**A comparison of electron affinity, layer spacing, ionisation energy and minimum direct gap across sheets that contain selenium**

The table below lists the electron affinity, layer spacing, ionisation energy and minimum direct gap of 6 sheets that contain selenium, all calculated with r2SCAN+D4 in VASP.

```
crystal,form,electron affinity (eV),layer spacing (Å),ionisation energy (eV),minimum direct gap (eV)
AlSe,2 layers,3.422,5.71,5.21,2.80
GaSe,2 layers,3.697,7.95,5.68,2.01
InSe,2 layers,4.423,8.51,5.91,1.52
Sb2TeSe2,3 layers,4.674,9.91,5.36,0.71
Bi2Sb2Te3Se3,2 layers,4.610,10.11,5.21,0.62
Sb2Se3,3 layers,4.878,9.74,5.29,0.42
```

The minimum direct gap is largest for AlSe, at 2.80 eV, and smallest for Sb2Se3, at 0.42 eV. Crystals whose electron affinity is larger mostly turn out to have a smaller minimum direct gap. Sb2TeSe2 goes against this. Its electron affinity is larger than that of Bi2Sb2Te3Se3 (4.674 eV against 4.610 eV), yet its minimum direct gap is larger (0.71 eV against 0.62 eV). Taking the 3 crystals that contain antimony on their own gives a mean minimum direct gap of 0.58 eV, while the rest of the table averages 2.11 eV.